The density of states near the Fermi level and volume per atom of crystals of space group P-43m that contain carbon

For this report, the density of states near the Fermi level and volume per atom of 8 crystals of space group P-43m that contain carbon were calculated with PBEsol using VASP, and the results are collected in the following table.

```
crystal	DOS within 0.2 eV of the Fermi level (states/eV per atom)	volume per atom (Å³)
Sn7C	0.3	29.27
Nb4Ge3C	0.8	20.82
Ti4Ge3C	0.8	20.18
Ge7C	0.1	20.01
Si7C	0.1	17.19
Ta4GeC3	0.4	15.93
W4GeC3	0.5	15.02
Mo3SiC4	0.7	12.06
```

The volume per atom ranges from 12.06 Å³ for Mo3SiC4, which has the smallest volume per atom, up to 29.27 Å³ for Sn7C, which has the largest volume per atom. In this table, the volume per atom and the density of states near the Fermi level do not seem to be related in any clear way.

A useful comparison is between Ti4Ge3C and Ge7C: their volume per atom is very similar at 20.18 Å³ and 20.01 Å³, while their density of states near the Fermi level is clearly different at 0.8 states/eV per atom and 0.1 states/eV per atom. For the series Si7C 17.19 Å³, Ge7C 20.01 Å³, Sn7C 29.27 Å³, in which a single element moves down its group of the periodic table, each step brings an increase in volume per atom.